Point defects in crystals that contain sulfur: distance to the site's neighbours and change in volume per atom

The table lists the distance to the site's neighbours and change in volume per atom of 17 point defects in crystals that contain sulfur, calculated with PBEsol in VASP 6.6.1.

| crystal | crystal structure | defect | mean distance to neighbours (Å) | change in volume (%) |
|---|---|---|---|---|
| Zn3CdSeS3 | R3m | Bi-doped, cell of 32 atoms | 2.771 | 1.9 |
| SnSbPS6 | R3 | Pb-doped, cell of 36 atoms | 2.867 | 0.1 |
| NbPbS2 | P6_3/mmc | 25% Se | 2.575 | 2.9 |
| Pb3Se2S | I4/mmm | P-doped, cell of 30 atoms | 2.891 | -1.5 |
| Mg2SeS | R3m | Cd-doped, cell of 28 atoms | 2.574 | 0.6 |
| MgCdS2 | R-3m | Al-doped, cell of 28 atoms | 2.504 | -1.1 |
| Cd2SeS | P-4m2 | As-doped, cell of 24 atoms | 2.590 | -0.3 |
| Zn6Be2TeSeS6 | Pm | P-doped, cell of 32 atoms | 2.263 | -0.4 |
| Ag2S | Cmcm | Cd-doped, cell of 24 atoms | 2.587 | -2.1 |
| Cd2Hg4Te3S3 | P3m1 | Bi-doped, cell of 36 atoms | 2.811 | 2.0 |
| NiS | NiAs type | 16.7% Cu | 2.441 | 2.0 |
| HgS | zinc blende | As-doped, cell of 32 atoms | 2.538 | 0.4 |
| SnSeS | C2 | Sb-doped, cell of 24 atoms | 2.709 | -0.2 |
| YCuSO | Pmm2 | F-doped, +1.6% biaxial strain in the (001) plane, cell of 32 atoms | 2.669 | -0.8 |
| ZnS | zinc blende | 12.5% Br | 2.738 | 4.8 |
| Y4As2S3 | P-6m2 | Hf-doped, cell of 27 atoms | 2.463 | -1.9 |
| Na2Zn2S3 | P2_1/c | Pb-doped, cell of 28 atoms | 2.941 | 0.6 |

The data show no evident relation between the distance to the site's neighbours and the change in volume per atom. With distance to the site's neighbours values of 2.575 Å and 2.590 Å, NbPbS2 with 25% Se and As-doped Cd2SeS are nearly matched, while their change in volume per atom values of 2.9 % and -0.3 % are not.

Splitting the table, the 4 crystals that contain zinc give a mean change in volume per atom of 1.7 %, and the rest give 0.0 %. Of all the entries, ZnS with 12.5% Br has the largest change in volume per atom, at 4.8 %. The smallest change in volume per atom, -2.1 %, is found for Cd-doped Ag2S.